Computed mean nearest-neighbour distance and surface energy for films with (001) faces

Using UPET and PET-MAD-S 1.6, we obtained the mean nearest-neighbour distance and surface energy of 14 films with (001) faces, listed in the table that follows.

| crystal | crystal structure | film | mean nearest-neighbour distance (Å) | surface energy (J/m²) |
|---|---|---|---|---|
| NaVO3(001) | C2/c | 11.1 Å | 1.809 | 0.6 |
| CaTiO3(001) | Pnma | 5.3 Å | 1.934 | 1.1 |
| HfWO4(001) | P2_1 | 15.6 Å | 2.011 | 2.3 |
| YSc4N5(001) | I4/m | 4.6 Å | 2.138 | 1.2 |
| CuAsS(001) | Pnma | 5.4 Å | 2.156 | 1.0 |
| K2PdF4(001) | I4/mmm | 19.2 Å | 2.249 | 0.2 |
| SrF2(001) | Pnma | 14.8 Å | 2.429 | 0.6 |
| RhGe(001) | Pnma | 9.7 Å | 2.433 | 1.6 |
| TiMo(001) | P2_1/m | 5.1 Å | 2.463 | 2.7 |
| Ta2MoSi6(001) | C222 | 6.5 Å | 2.560 | 2.4 |
| LaAs2(001) | P2_1/c | 5.1 Å | 2.659 | 1.0 |
| CuAgSn(001) | I4/mmm | 12.8 Å | 2.701 | 0.5 |
| TiAl2(001) | I4_1/amd | 12.0 Å | 2.726 | 1.7 |
| Pd(001) | fcc | 9.7 Å | 2.746 | 1.7 |

Knowing the surface energy of a crystal in this set says little about its mean nearest-neighbour distance. The mean nearest-neighbour distance is largest for Pd(001) (2.746 Å) and smallest for NaVO3(001) (1.809 Å).